### Crystals with the zinc-blende structure that contain arsenic: formation energies

This page collects calculated formation energies for 6 crystals with the zinc-blende structure that contain arsenic. The calculations used PBEsol in SIESTA 5.4.2. The column for mean atomic mass comes from the formula alone.

```
crystal  mean atomic mass (u)  formation energy (eV/atom)
AsTe                   101.26                      0.4711
MnAs                    64.93                      0.3637
NiAs                    66.81                      0.2662
InAs                    94.87                     −0.2208
AlAs                    50.95                     −0.4580
ScAs                    59.94                     −0.8530
```

- The formation energy ranges from −0.8530 eV/atom for ScAs to 0.4711 eV/atom for AsTe.
- The mean atomic mass tends to follow the formation energy. Higher values of one mostly come with higher values of the other.
- MnAs breaks the pattern when set beside InAs. Its formation energy is higher (0.3637 eV/atom against −0.2208 eV/atom). Its mean atomic mass, however, is lower (64.93 u against 94.87 u).